### Crystals of space group Pm-3m: volume per atom and formation energy

VASP 6.6.1 calculations at the PBE level gave the volume per atom and formation energy of 12 crystals of space group Pm-3m shown in the table.

| crystal | volume per atom (Å³) | formation energy (eV/atom) |
|---|---|---|
| SnPb3Se4 | 29.545 | −0.53 |
| SnPb3SeS3 | 27.447 | −0.49 |
| TcN | 10.920 | −0.07 |
| ZnIr3N | 13.574 | 0.50 |
| Sc4Se3N | 18.450 | −1.34 |
| Ti3NiSi8 | 16.648 | −0.12 |
| Si4GeSn3 | 21.552 | 0.40 |
| InNi3N | 11.660 | −0.09 |
| HfTi3N4 | 10.219 | −1.71 |
| Ba3PbSe4 | 35.284 | −1.69 |
| La3YN4 | 17.756 | −1.37 |
| Ba7CaPb8O24 | 16.375 | −1.64 |

Of all crystals in the table, ZnIr3N has the highest formation energy, at 0.50 eV/atom. HfTi3N4 has the lowest, at −1.71 eV/atom. Comparing the volume per atom with the formation energy for these crystals gives no clear relation.